## Computed lattice parameter c and volume per atom for a set of crystals of space group R32 that contain carbon

For 6 crystals of space group R32 that contain carbon, the lattice parameter c and volume per atom were calculated with PET-MAD-S 1.6. The program used was UPET. The table below shows the results.

| crystal | c (Å) | volume per atom (Å³) |
|---|---|---|
| Ca2Si3C | 10.4820 | 17.674 |
| TaNb5C6 | 13.3847 | 13.111 |
| TaNb2C3 | 8.5490 | 11.648 |
| Ta2NbC3 | 8.5729 | 11.623 |
| W2MoC3 | 8.5184 | 10.481 |
| WMo2C3 | 8.4710 | 10.440 |

The lattice parameter c and the volume per atom tend to rise together: a larger lattice parameter c usually goes with a larger volume per atom. TaNb5C6 and Ca2Si3C do not follow this tendency. TaNb5C6 has the larger lattice parameter c (13.3847 Å against 10.4820 Å), but its volume per atom is smaller (13.111 Å³ against 17.674 Å³). Of all crystals in the table, Ca2Si3C has the largest volume per atom and WMo2C3 the smallest.